Set out below are the formation energy and volume per atom of 10 crystals of space group R3m that contain carbon. Every value was calculated with VASP 6.6.1, using LDA.

| crystal | formation energy (eV/atom) | volume per atom (Å³) |
|---|---|---|
| GeSn2C | 0.670 | 21.3 |
| Ge9C | 0.282 | 20.1 |
| TaSbC2 | 0.679 | 18.2 |
| Si3Sn2Pb2C3 | 0.350 | 17.8 |
| Si5Ge2C3 | 0.435 | 14.2 |
| TiTaC2 | -0.109 | 13.1 |
| Zr2Ta2SiC3 | -0.713 | 13.1 |
| Si5GeC4 | -0.012 | 11.8 |
| Si4PbC5 | 0.251 | 11.6 |
| SiC | -0.267 | 10.2 |

The extremes of formation energy are found in TaSbC2 (0.679 eV/atom) and Zr2Ta2SiC3 (-0.713 eV/atom). In most cases, the crystal with the larger volume per atom of a given pair is also the one with the higher formation energy. Compare Zr2Ta2SiC3 with Si4PbC5. With 13.1 Å³ against 11.6 Å³, Zr2Ta2SiC3 has a larger volume per atom, yet its formation energy of -0.713 eV/atom is lower than the 0.251 eV/atom of Si4PbC5. A mean formation energy of 0.007 eV/atom is found for the 6 crystals that contain silicon, and one of 0.381 eV/atom for the remaining crystals.